## Crystals that contain iodine: minimum direct gaps

This table gives calculated minimum direct gaps for 19 crystals that contain iodine. The calculations used PBE0@PBE and were run in GPAW. The structures come from an earlier relaxation with PBEsol. No calculation was needed for the mean atomic mass. It is fixed by each formula.

| crystal | structure | mean atomic mass (u) | minimum direct gap (eV) |
|---|---|---|---|
| Ag2AuI3 | Cmcm | 132 | 1.948 |
| SeICl | R-3 | 80 | 2.371 |
| Ca3AsI3 | Pm-3m | 82 | 2.859 |
| MgAlSe2I | P2/m | 67 | 2.920 |
| RbPb2I5 | I4/mcm | 142 | 3.456 |
| CsI3 | Pnma | 128 | 3.479 |
| Cs2ZrI6 | Fm-3m | 124 | 3.686 |
| Na2LuAgI6 | Fm-3m | 109 | 3.794 |
| SrLi4Se2I2 | P4/mmm | 59 | 3.864 |
| CsPbI3 | Pnma | 144 | 3.890 |
| Cs2LuAgI6 | Fm-3m | 131 | 4.027 |
| CsICl2 | R-3m | 83 | 4.392 |
| Ba2NaIO6 | Fm-3m | 52 | 4.985 |
| Cs2IBrO6 | Cm | 57 | 5.184 |
| NaCaI3 | Pnma | 89 | 5.418 |
| CsCaI3 | Pnma | 111 | 5.458 |
| LiIO3 | P6_3 | 36 | 5.617 |
| CsI | CsCl type | 130 | 5.786 |
| Cs3I2Br | C2/m | 122 | 5.789 |

- Cs3I2Br has the largest minimum direct gap in the table, at 5.789 eV. Ag2AuI3 has the smallest minimum direct gap, at 1.948 eV.
- There is no obvious link between the minimum direct gap and the mean atomic mass here.
- In the table, 3 crystals contain oxygen. Their mean minimum direct gap is 5.262 eV, compared with 3.946 eV for the rest.